Data on band gaps for crystals that contain oxygen

This table contains calculated band gaps for 11 crystals that contain oxygen. Method: HSEsol. Program: VASP. All structures had been relaxed with r2SCAN before these calculations. Unlike the other quantities, the mean atomic mass requires no calculation beyond the formula.

| crystal | band gap (eV) | mean atomic mass (u) |
|---|---|---|
| HfTi2Pb3O9 (Cmmm) | 3.2 | 69.32 |
| BaSrO2 (P-6m2) | 4.0 | 64.24 |
| LiInPb2O6 (P-31m) | 0.8 | 63.22 |
| Ba2TaGaO6 (Fm-3m) | 5.4 | 62.13 |
| HfSnO4 (Pnc2) | 4.7 | 60.20 |
| HfZnO3 (R-3) | 5.6 | 58.37 |
| ZnCd3O4 (Pm-3m) | 0.8 | 58.33 |
| HfGeO4 (P6_3mc) | 6.3 | 52.52 |
| SnO2 (Fd-3m) | 3.4 | 50.24 |
| NaIO4 (I4_1/a) | 3.8 | 35.65 |
| HfTi7O16 (P1) | 3.9 | 32.06 |

No clear relation between mean atomic mass and band gap is seen in this table.

These results do not indicate whether every crystal listed can be made. Some of them exist only on paper.